Formation energy, density of states near the Fermi level, mean nearest-neighbour distance and density of crystals of space group Amm2 that contain molybdenum

The table lists the formation energy, density of states near the Fermi level, mean nearest-neighbour distance and density of 9 crystals of space group Amm2 that contain molybdenum. All values were calculated with PBE in SIESTA.

```
crystal	formation energy (eV/atom)	DOS within 0.2 eV of the Fermi level (states/eV per atom)	mean nearest-neighbour distance (Å)	density (g/cm³)
Ti2Co3Mo3	0.107	1.4	2.5482	8.3
Nb2Co3Mo3	0.183	1.3	2.5856	9.3
Ta2Co3Mo3	0.162	1.3	2.5841	11.8
Ti3Mo3Si4	-0.583	0.8	2.5125	6.1
W3Mo3B2P2	-0.250	0.6	2.2735	11.8
Ti3Ga4Mo3	-0.262	0.4	2.5531	7.4
Ti3Al4Mo3	-0.243	0.4	2.5631	5.6
IrMoO5	-1.312	0.3	1.8997	6.6
MoSiO5	-1.911	0.2	1.8257	4.2
```

The mean density is 9.8 g/cm³ among the 3 crystals that contain cobalt and 7.0 g/cm³ among the remaining ones. A trend links the two properties. When the formation energy is higher, the density is usually higher as well. An exception is Ti2Co3Mo3. Its formation energy of 0.107 eV/atom is higher than the -0.250 eV/atom of W3Mo3B2P2. Its density of 8.3 g/cm³ is lower than the 11.8 g/cm³ of W3Mo3B2P2.